### Point defects in crystals that contain carbon: gap between filled and empty levels, maximum atomic spin moment and change in volume per atom

Unnamed-code calculations with r2SCAN give the gap between filled and empty levels, maximum atomic spin moment and change in volume per atom of the 7 point defects in crystals that contain carbon listed here.

| crystal | crystal structure | defect | gap between filled and empty levels (eV) | max. spin moment of an atom (μB) | change in volume (%) |
|---|---|---|---|---|---|
| Al4C3 | R-3m | Fe-doped, cell of 49 atoms | 0.509 | 3.409 | 0.105 |
| SnC | P6_3mc | 25% V, +0.8% biaxial strain in the (0001) plane | 0.000 | 0.929 | −4.887 |
| B4C | R-3m | N-doped, cell of 60 atoms | 0.000 | 0.373 | 0.126 |
| SiC | zinc blende | Li-doped, cell of 54 atoms | 0.079 | 0.372 | 0.875 |
| MgCN2 | R-3m | In-doped, cell of 64 atoms | 0.402 | 0.262 | 1.897 |
| CaCO3 | R-3c | Cl-doped, cell of 40 atoms | 2.264 | 0.214 | 4.260 |
| CuBC4N4 | P-43m | Al-doped, cell of 40 atoms | 0.000 | 0.094 | −1.315 |

Change in volume per atom and gap between filled and empty levels tend to increase together across the table. One departure: Li-doped SiC exceeds Fe-doped Al4C3 in change in volume per atom (0.875 % against 0.105 %), while its gap between filled and empty levels of 0.079 eV is smaller than the 0.509 eV of Fe-doped Al4C3.